### Exercise: comparing electron affinity, ionisation energy and surface energy across films that contain tin

Let us work through a set of 20 films that contain tin. Their electron affinity, ionisation energy and surface energy were calculated with Quantum ESPRESSO at the PBE level and are listed below.

\begin{tabular}{lrrrrr}
\hline
crystal & crystal structure & film & electron affinity (eV) & ionisation energy (eV) & surface energy (J/m²) \\
\hline
SnPb2Se2S(11-20) & P3m1 & 8.6 Å & 3.46 & 4.477 & 0.204 \\
MgSnAs2(11-20) & R3m & 8.6 Å & 4.52 & 5.087 & 0.464 \\
Ge2SnTe2Se(11-20) & P3m1 & 6.3 Å & 4.25 & 4.853 & 0.317 \\
GeSnTeSe(11-20) & R3m & 6.3 Å & 4.18 & 4.711 & 0.319 \\
BeSnAs2(11-20) & R3m & 8.0 Å & 4.51 & 4.906 & 0.582 \\
Mg2Sn(111) & antifluorite & 3.9 Å & 3.40 & 3.700 & 0.497 \\
SnPb2S3(010) & P2\_1/m & 8.4 Å & 3.25 & 4.623 & 0.186 \\
GeSn2C(11-20) & P3m1 & 3.9 Å & 4.10 & 4.160 & 0.365 \\
MgSnS2(110) & P4/mmm & 5.6 Å & 3.03 & 3.958 & 0.142 \\
SnPb4Se5(11-20) & R-3m & 4.4 Å & 3.30 & 4.684 & 0.172 \\
SnTe(001) & rock salt & 9.6 Å & 3.88 & 4.190 & 0.197 \\
CdSnO3(001) & Pnma & 5.6 Å & 5.40 & 6.254 & 0.955 \\
Si3SnC4(11-20) & R3m & 8.1 Å & 4.87 & 4.942 & 2.105 \\
GeSn4Te4Se(11-20) & R3m & 6.6 Å & 4.15 & 4.633 & 0.302 \\
SnO2(100) & rutile & 9.6 Å & 6.52 & 8.010 & 1.054 \\
SnPbSeS(11-20) & R3m & 10.7 Å & 3.80 & 4.404 & 0.293 \\
CdSn2Te3(10-10) & P-3m1 & 7.8 Å & 4.10 & 4.633 & 0.248 \\
SnP(11-20) & P-3m1 & 8.3 Å & 4.53 & 4.568 & 0.429 \\
SnPb2TeS2(11-20) & P3m1 & 8.7 Å & 3.44 & 4.420 & 0.190 \\
SiSn2C(11-20) & P3m1 & 7.8 Å & 4.24 & 4.692 & 0.535 \\
\hline
\end{tabular}

As a rule, electron affinity and surface energy move together in this table. A larger electron affinity tends to come with a higher surface energy, though not in every case. Compare GeSn4Te4Se(11-20) and Mg2Sn(111). GeSn4Te4Se(11-20) has the larger electron affinity, 4.15 eV against 3.40 eV. But its surface energy, 0.302 J/m², is lower than the 0.497 J/m² of Mg2Sn(111).